The ionisation energy, electron affinity and minimum direct gap of films that contain lutetium

This table gives the ionisation energy, electron affinity and minimum direct gap of 9 films that contain lutetium. The figures were calculated, using LDA within VASP 6.6.1.

```
crystal         crystal structure                    film  ionisation energy (eV)  electron affinity (eV)  minimum direct gap (eV)
LuTaO4(010)                    Pc                   5.0 Å                    7.81                   3.811                     4.00
Li2LuCl5(100)                I4/m                  12.1 Å                    7.45                   4.230                     3.29
LaLuO3(100)                  Pnma                   8.8 Å                    5.67                   2.494                     3.24
NaLuS2(11-20)                R-3m                   5.7 Å                    4.81                   3.126                     1.68
LuScO3(11-20)                P3m1                   5.1 Å                    4.52                   1.917                     2.79
LuScAlN3(010)                Imm2                   6.8 Å                    3.86                   3.380                     0.48
LuScAl2N4(110)                  –  8 Å, Lu at the surface                    2.71                   2.030                     0.68
LaLuN2(110)                P4/mmm                   5.0 Å                    2.55                   2.400                     0.15
LuAl3O6(0001)                   –  9 Å, Lu at the surface                    2.26                   1.461                     0.81
```

- The minimum direct gap and the ionisation energy tend to rise together: a larger minimum direct gap mostly goes with a higher ionisation energy.
- One case running against this is LuAl3O6(0001), whose minimum direct gap (0.81 eV) exceeds that of LuScAlN3(010) (0.48 eV) while its ionisation energy (2.26 eV) is lower than that of LuScAlN3(010) (3.86 eV).
- If we separate out the 3 crystals that contain nitrogen, their mean minimum direct gap comes to 0.44 eV, compared with 2.64 eV for the rest.